I ran 14 crystals that contain rubidium through UPET 0.3.1 at the PET-OMAD-S level. The table gives their Grüneisen parameter, heat capacity at 300 K, transverse speed of sound and volume per atom.

```json
[
  {"crystal": "RbScS2", "structure": "R-3m", "Grüneisen parameter at 300 K": 1.569, "isobaric heat capacity at 300 K (J/(K·mol of atoms))": 23.73, "transverse speed of sound (km/s)": 3.0, "volume per atom (Å³)": 23.494},
  {"crystal": "RbZnF3", "structure": "cubic perovskite", "Grüneisen parameter at 300 K": 1.640, "isobaric heat capacity at 300 K (J/(K·mol of atoms))": 23.44, "transverse speed of sound (km/s)": 2.8, "volume per atom (Å³)": 13.862},
  {"crystal": "RbF", "structure": "rock salt", "Grüneisen parameter at 300 K": 1.762, "isobaric heat capacity at 300 K (J/(K·mol of atoms))": 25.45, "transverse speed of sound (km/s)": 1.9, "volume per atom (Å³)": 22.096},
  {"crystal": "RbLaSe2", "structure": "R-3m", "Grüneisen parameter at 300 K": 0.870, "isobaric heat capacity at 300 K (J/(K·mol of atoms))": 24.68, "transverse speed of sound (km/s)": 1.9, "volume per atom (Å³)": 33.172},
  {"crystal": "RbCl", "structure": "CsCl type", "Grüneisen parameter at 300 K": 2.258, "isobaric heat capacity at 300 K (J/(K·mol of atoms))": 27.14, "transverse speed of sound (km/s)": 1.8, "volume per atom (Å³)": 29.356},
  {"crystal": "CsRbF2", "structure": "P4/mmm", "Grüneisen parameter at 300 K": 1.974, "isobaric heat capacity at 300 K (J/(K·mol of atoms))": 25.98, "transverse speed of sound (km/s)": 1.7, "volume per atom (Å³)": 24.365},
  {"crystal": "Rb4BrCl3", "structure": "Pm-3m", "Grüneisen parameter at 300 K": 1.678, "isobaric heat capacity at 300 K (J/(K·mol of atoms))": 26.09, "transverse speed of sound (km/s)": 1.6, "volume per atom (Å³)": 36.398},
  {"crystal": "RbKBr2", "structure": "P4/mmm", "Grüneisen parameter at 300 K": 1.657, "isobaric heat capacity at 300 K (J/(K·mol of atoms))": 26.18, "transverse speed of sound (km/s)": 1.5, "volume per atom (Å³)": 37.807},
  {"crystal": "RbAuTe", "structure": "P6_3/mmc", "Grüneisen parameter at 300 K": 1.208, "isobaric heat capacity at 300 K (J/(K·mol of atoms))": 25.12, "transverse speed of sound (km/s)": 1.5, "volume per atom (Å³)": 33.025},
  {"crystal": "Rb4Br3Cl", "structure": "Pm-3m", "Grüneisen parameter at 300 K": 1.771, "isobaric heat capacity at 300 K (J/(K·mol of atoms))": 26.36, "transverse speed of sound (km/s)": 1.5, "volume per atom (Å³)": 38.917},
  {"crystal": "Rb3KBr4", "structure": "Pm-3m", "Grüneisen parameter at 300 K": 1.745, "isobaric heat capacity at 300 K (J/(K·mol of atoms))": 26.36, "transverse speed of sound (km/s)": 1.5, "volume per atom (Å³)": 38.980},
  {"crystal": "RbBr", "structure": "rock salt", "Grüneisen parameter at 300 K": 1.673, "isobaric heat capacity at 300 K (J/(K·mol of atoms))": 26.33, "transverse speed of sound (km/s)": 1.4, "volume per atom (Å³)": 40.086},
  {"crystal": "Rb2IBr", "structure": "P4/mmm", "Grüneisen parameter at 300 K": 1.584, "isobaric heat capacity at 300 K (J/(K·mol of atoms))": 26.17, "transverse speed of sound (km/s)": 1.3, "volume per atom (Å³)": 44.652},
  {"crystal": "Rb3KI4", "structure": "Pm-3m", "Grüneisen parameter at 300 K": 1.796, "isobaric heat capacity at 300 K (J/(K·mol of atoms))": 26.72, "transverse speed of sound (km/s)": 1.2, "volume per atom (Å³)": 47.268}
]
```

The highest transverse speed of sound in the table belongs to RbScS2 (3.0 km/s). The lowest belongs to Rb3KI4 (1.2 km/s). Volume per atom and transverse speed of sound tend to go opposite ways. Where the volume per atom is larger, the transverse speed of sound is usually lower. The trend breaks for RbLaSe2 and CsRbF2. Their volumes per atom are 33.172 Å³ and 24.365 Å³, their transverse speeds of sound 1.9 km/s and 1.7 km/s. So RbLaSe2 has the larger volume per atom but a higher transverse speed of sound. The 6 crystals that contain bromine have a mean transverse speed of sound of 1.5 km/s. The others average 2.0 km/s.